**Results for sheets that contain bismuth: maximum atomic spin moment and mean nearest-neighbour distance**

The table lists maximum atomic spin moment and mean nearest-neighbour distance for 8 sheets that contain bismuth, calculated with PBE in VASP 6.6.1.

| crystal | max. spin moment of an atom (μB) | mean nearest-neighbour distance (Å) |
|---|---|---|
| MnBiSbS4 | 4.288 | 2.6609 |
| MnBi2S4 | 4.313 | 2.6858 |
| MnBiSbSe4 | 4.264 | 2.7849 |
| MnBi2Te2S2 | 4.255 | 2.8314 |
| ScMnBiTe4 | 4.228 | 2.9336 |
| MnInBiTe4 | 4.166 | 2.9412 |
| MnBiSbTe4 | 4.194 | 2.9792 |
| MnBi2Te4 | 4.218 | 3.0025 |

The largest value of mean nearest-neighbour distance is found for MnBi2Te4, the smallest for MnBiSbS4. The two values are 3.0025 Å and 2.6609 Å. On the whole, mean nearest-neighbour distance decreases as maximum atomic spin moment increases. Entries with a larger maximum atomic spin moment mostly show a smaller mean nearest-neighbour distance. The tendency does not hold for MnBi2Te4 compared with MnInBiTe4. Although the maximum atomic spin moment of MnBi2Te4 is larger (4.218 μB against 4.166 μB), its mean nearest-neighbour distance, 3.0025 Å, is larger than the 2.9412 Å of MnInBiTe4.